**Volume per atom, Young's modulus, formation energy and maximum zone-centre phonon frequency without LO shift of crystals of space group Pmm2 that contain antimony: calculated values**

This table holds calculated volume per atom, Young's modulus, formation energy and maximum zone-centre phonon frequency without LO shift for 8 crystals of space group Pmm2 that contain antimony. The calculations used PET-OMAD-S and were run in UPET 0.3.1.

| crystal | volume per atom (Å³) | Young's modulus (GPa) | formation energy (eV/atom) | max. phonon at Γ, no LO shift (cm⁻¹) |
|---|---|---|---|---|
| B4SbAs2P | 14.0 | 241 | 0.0097 | 743.02 |
| TaNb3Sb4 | 20.7 | 165 | -0.1850 | 246.42 |
| Cu6SnSb | 14.0 | 92 | 0.0230 | 211.63 |
| Ga4SbAs2P | 23.3 | 90 | -0.2681 | 345.03 |
| Al4SbAs2P | 23.6 | 88 | -0.3669 | 409.27 |
| AlAg6Sb | 17.4 | 83 | -0.0151 | 215.43 |
| In4SbAs2P | 28.9 | 61 | -0.1543 | 300.66 |
| GaIn3Sb3As | 31.4 | 57 | -0.1033 | 204.73 |

Crystals with a higher Young's modulus mostly have a smaller volume per atom. An exception to this is Ga4SbAs2P. Its Young's modulus (90 GPa) is higher than that of AlAg6Sb (83 GPa), yet its volume per atom (23.3 Å³) is larger than the 17.4 Å³ of AlAg6Sb.